Calculated values of distance to the site's neighbours and substitution energy for scandium-doped crystals that contain oxygen

For 7 scandium-doped crystals that contain oxygen, the distance to the site's neighbours and substitution energy were calculated with SevenNet-l3i5, using SevenNet. The results are collected in the following table.

```
crystal    crystal structure                      defect  mean distance to neighbours (Å)  substitution energy (eV)
CaSnO3      cubic perovskite  Sc-doped, cell of 40 atoms                           2.7658                      1.52
CaH2CClO3               C2/m  Sc-doped, cell of 32 atoms                           2.3710                      0.36
La2O3                   Ia-3  Sc-doped, cell of 40 atoms                           2.2284                      0.60
Y2O3                    Ia-3  Sc-doped, cell of 40 atoms                           2.1853                      0.19
ZrHfO4                 P-4m2  Sc-doped, cell of 24 atoms                           2.1057                      2.09
LuYO3                   P3m1  Sc-doped, cell of 30 atoms                           2.0623                      0.50
HfTiO4                Pmc2_1  Sc-doped, cell of 24 atoms                           2.0573                      0.76
```

Between the substitution energy and the distance to the site's neighbours, no clear relation could be made out for these crystals. The values of the substitution energy spanned the range between Sc-doped Y2O3, with 0.19 eV, and Sc-doped ZrHfO4, with 2.09 eV.

The defects were neutral, and their energies referred to atoms exchanged with the pure elements.